Calculations with PW91 in GPAW give the band gaps of the 13 crystals of space group R3 that contain oxygen shown in the table. The crystal structures were relaxed beforehand with PBEsol. The mean atomic mass follows from the formula alone and is not computed.

```
crystal     mean atomic mass (u)  band gap (eV)
NbMn2FeO6                     35           0.00
NbMn2RuO6                     40           0.00
Fe2RuBiO6                     52           0.00
LaFe2BiO6                     56           0.00
NaLiTiMoO6                    27           2.24
NaTiSnBiO6                    49           2.32
Li2TiMoO6                     25           2.41
Na2TaNbO6                     42           2.65
NaTi2BiO6                     42           2.68
Li2TaSbO6                     41           2.97
Li2NbSbO6                     32           3.06
Y2ScBiO6                      53           3.24
Al3GaO6                       25           4.88
```

The 3 crystals that contain iron have a mean band gap of 0.00 eV. The others have a mean of 2.65 eV. Knowing the band gap of a crystal in this table says little about its mean atomic mass.

Band gaps calculated with PW91 are usually smaller than measured ones.